For 19 films that contain sodium, we compute the surface energy and mean nearest-neighbour distance with MACE-MPA-0, using MACE, and collect the results in the table below.

```
crystal,crystal structure,film,surface energy (J/m²),mean nearest-neighbour distance (Å)
NaNbO3(11-20),R3c,8.2 Å,0.83,1.976
NaLiY2Se4(010),C2/m,8.1 Å,0.67,2.716
NaSrAs(10-10),P-62m,6.7 Å,0.66,2.975
Na3BiO4(100),I-42m,13.1 Å,0.64,2.133
NaYBi(100),I4/mmm,9.0 Å,0.60,3.177
BaNaP(10-10),P-62m,13.6 Å,0.57,3.036
Na3AlP2(001),Ibam,9.0 Å,0.54,2.570
Na2La2Sb2O(100),Imm2,11.7 Å,0.54,2.671
NaLaO2(001),I4_1/amd,14.2 Å,0.51,2.410
NaBiS2(100),Fdd2,10.2 Å,0.47,2.712
NaMnF4(001),P2_1/c,11.2 Å,0.41,1.948
Na2SeO(110),P4/mmm,4.1 Å,0.36,2.420
Na3ScCl6(010),P2_1/c,3.6 Å,0.33,2.508
NaSbO2(001),C2/c,4.4 Å,0.31,2.036
NaCl(110),rock salt,4.0 Å,0.31,2.638
NaBi(110),P4/mmm,9.6 Å,0.24,3.298
NaCuO2(100),C2/m,5.7 Å,0.24,1.977
Na2LiSbO4(11-20),P-6m2,5.4 Å,0.21,1.967
NaBiSe2(001),Fd-3m,6.0 Å,0.19,2.828
```

NaNbO3(11-20) has the highest surface energy in the table (0.83 J/m²), and NaBiSe2(001) has the lowest surface energy (0.19 J/m²). For this set of crystals, knowing the mean nearest-neighbour distance tells us little about the surface energy.